**Films with (110) faces: mean nearest-neighbour distance, density of states near the Fermi level and work function**

We calculated the mean nearest-neighbour distance, density of states near the Fermi level and work function of 8 films with (110) faces. The method was r2SCAN+D3(BJ)-ATM, and the program was the unnamed code.

| crystal | crystal structure | film | mean nearest-neighbour distance (Å) | DOS within 0.2 eV of the Fermi level (states/eV per atom) | work function (eV) |
|---|---|---|---|---|---|
| VO2(110) | P4_2/mnm | 12.8 Å | 1.8268 | 0.293 | 5.734 |
| IrO2(110) | Pa-3 | 6.9 Å | 1.9303 | 0.613 | 5.321 |
| ZrTiC2(110) | P4/mmm | 20.5 Å | 2.2214 | 0.124 | 4.063 |
| TiWSi2Ge2(110) | F222 | 4.1 Å | 2.4631 | 0.461 | 4.240 |
| Sc5As4Se(110) | I4/m | 6.0 Å | 2.6062 | 0.386 | 3.792 |
| Mo(110) | bcc | 19.9 Å | 2.6871 | 0.648 | 4.590 |
| TiAl2Ag(110) | P4/mmm | 4.1 Å | 2.7136 | 0.676 | 4.089 |
| PdPt2(110) | I4/mmm | 7.8 Å | 2.7238 | 1.660 | 5.464 |

In most cases, a crystal with a higher density of states near the Fermi level also has a larger mean nearest-neighbour distance. This is a tendency, not a law. Among the departures from this tendency is IrO2(110). Its density of states near the Fermi level of 0.613 states/eV per atom exceeds the 0.386 states/eV per atom of Sc5As4Se(110), whereas its mean nearest-neighbour distance (1.9303 Å) is smaller than the 2.6062 Å found for Sc5As4Se(110). The density of states near the Fermi level ranges from 0.124 states/eV per atom for ZrTiC2(110) to 1.660 states/eV per atom for PdPt2(110).